Computed ionisation energy and band gap for films with (110) faces

For 7 films with (110) faces, I calculated the ionisation energy and band gap with r2SCAN as implemented in GPAW. The results are collected in the following table.

| crystal | crystal structure | film | ionisation energy (eV) | band gap (eV) |
|---|---|---|---|---|
| Rb2SiF6(110) | Fm-3m | 9.1 Å | 8.5 | 7.61 |
| HfSnO4(110) | I4_1md | 7.3 Å | 8.1 | 2.94 |
| InAgSe2(110) | I-42d | 6.4 Å | 5.9 | 1.72 |
| GaAs(110) | zinc blende | 16.0 Å | 5.2 | 1.22 |
| InCuTe2(110) | I-42d | 4.5 Å | 4.9 | 1.20 |
| Na2Se(110) | antifluorite | 14.5 Å | 4.8 | 2.54 |
| ZrCoSb(110) | half-Heusler | 4.3 Å | 3.9 | 0.26 |

Looking at the band gaps and ionisation energies together, a larger band gap is mostly accompanied by a higher ionisation energy. For Na2Se(110) and GaAs(110), the trend is reversed: Na2Se(110) has the larger band gap of the two (2.54 eV and 1.22 eV), but the ionisation energy of Na2Se(110) (4.8 eV) is lower than that of GaAs(110) (5.2 eV).